GPAW 26.7.0 calculations with LDA give the substitution energy, distance to the site's neighbours and change in volume per atom of the 9 point defects in crystals that contain selenium listed here.

```
crystal,crystal structure,defect,substitution energy (eV),mean distance to neighbours (Å),change in volume (%)
InMo3Se3,P6_3/m,"Ga-doped, cell of 28 atoms",0.276,3.300,-1.7
Ge2SnTe2Se,P3m1,"Sb-doped, cell of 24 atoms",0.620,3.037,1.1
GaCuSe2,I-42d,"Pb-doped, cell of 32 atoms",1.517,2.736,2.7
CdSe,zinc blende,"Te-doped, cell of 32 atoms",0.433,2.733,1.2
Cd2TeSe,P3m1,"Sb-doped, cell of 36 atoms",1.446,2.688,-0.3
Mg3SeS2,P-3m1,"As-doped, cell of 24 atoms",2.351,2.665,0.1
W2Se3S,P3m1,"As-doped, cell of 24 atoms",1.443,2.526,-0.9
Zn4SeS3,P3m1,"Cl-doped, cell of 32 atoms",1.683,2.505,1.8
AlCuSe2,I-42d,"Si-doped, cell of 32 atoms",2.428,2.441,0.5
```

A higher substitution energy tends to go with a smaller distance to the site's neighbours. Compared with As-doped W2Se3S, Pb-doped GaCuSe2 has a higher substitution energy, 1.517 eV against 1.443 eV, but a larger distance to the site's neighbours, 2.736 Å against 2.526 Å.